# Mean nearest-neighbour distance and maximum atomic spin moment of crystals of space group Pmmm that contain ruthenium

For 7 crystals of space group Pmmm that contain ruthenium, the table gives the mean nearest-neighbour distance and maximum atomic spin moment as calculated with PBEsol in GPAW 26.7.0. Mean atomic mass is fixed by the formula and is not a result of the calculations.

```
crystal,mean nearest-neighbour distance (Å),mean atomic mass (u),max. spin moment of an atom (μB)
CoNiPtRu,2.5621,103.4,1.346
Fe2PdRu,2.5306,79.8,2.172
Co3Ni2Ru,2.4258,65.9,1.687
NbCoNiRu,2.6056,77.9,0.673
Co3Cu2Ru,2.4316,67.5,1.677
TiTaCoRu,2.6337,97.2,1.213
NbCoAgRu,2.6394,90.2,0.782
```

At 2.6394 Å, the mean nearest-neighbour distance of NbCoAgRu is the largest in the table. At 2.4258 Å, that of Co3Ni2Ru is the smallest. Maximum atomic spin moment and mean nearest-neighbour distance mostly run opposite: a larger maximum atomic spin moment usually comes with a smaller mean nearest-neighbour distance. One exception is Fe2PdRu compared with Co3Ni2Ru: a larger maximum atomic spin moment (2.172 μB against 1.687 μB), but a larger mean nearest-neighbour distance (2.5306 Å against 2.4258 Å).